Table of maximum shift of a host atom, outward shift of the neighbours, defect formation energy and density of states near the Fermi level for point defects in crystals that contain ruthenium

This table summarises the maximum shift of a host atom, outward shift of the neighbours, defect formation energy and density of states near the Fermi level of 8 point defects in crystals that contain ruthenium. Each value comes from a PBEsol calculation run in VASP 6.6.1.

| crystal | crystal structure | defect | max. shift of a host atom (Å) | mean outward shift of neighbours (Å) | defect formation energy (eV) | DOS within 0.4 eV of the Fermi level (states/eV per atom) |
|---|---|---|---|---|---|---|
| RuSi | CsCl type | Si vacancy, cell of 31 atoms | 0.08 | 0.05 | 1.606 | 0.3 |
| PdRuSi4 | R-3m | Si-on-Pd antisite, cell of 24 atoms | 0.07 | 0.05 | 1.540 | 0.4 |
| Ru6WMo | P-6m2 | Mo-on-Ru antisite (site 2 of 2), cell of 24 atoms | 0.09 | 0.02 | 0.473 | 0.9 |
| TiAlRu2 | P4/mmm | Al-on-Ti antisite, cell of 32 atoms | 0.04 | 0.00 | 0.151 | 0.7 |
| TaNbRu6 | P4/mmm | Nb-on-Ta antisite, cell of 32 atoms | 0.00 | 0.00 | 0.188 | 1.1 |
| Ir6Ru | C2/m | Ir vacancy (next to 10 Ir and 2 Ru), cell of 27 atoms | 0.04 | −0.02 | 2.152 | 1.0 |
| TaRu3 | Cu3Au type | Ta vacancy, cell of 31 atoms | 0.10 | −0.10 | 4.736 | 1.2 |
| IrRu2WO8 | Cmmm | O vacancy (next to 2 Ru and 1 W), cell of 23 atoms | 0.14 | −0.12 | 4.353 | 0.6 |

Of the crystals listed, the O vacancy in IrRu2WO8 has the largest maximum shift of a host atom (0.14 Å) and the Nb-on-Ta antisite in TaNbRu6 the smallest (0.00 Å). Crystals with a larger maximum shift of a host atom generally have a higher defect formation energy as well, although the trend is not without exceptions. For the Mo-on-Ru antisite in Ru6WMo and the Ir vacancy in Ir6Ru the pattern is reversed: the Mo-on-Ru antisite in Ru6WMo has the larger maximum shift of a host atom (0.09 Å vs 0.04 Å) but the lower defect formation energy (0.473 eV vs 2.152 eV).

Each defect is neutral, and its energy assumes that atoms are exchanged with the pure elements.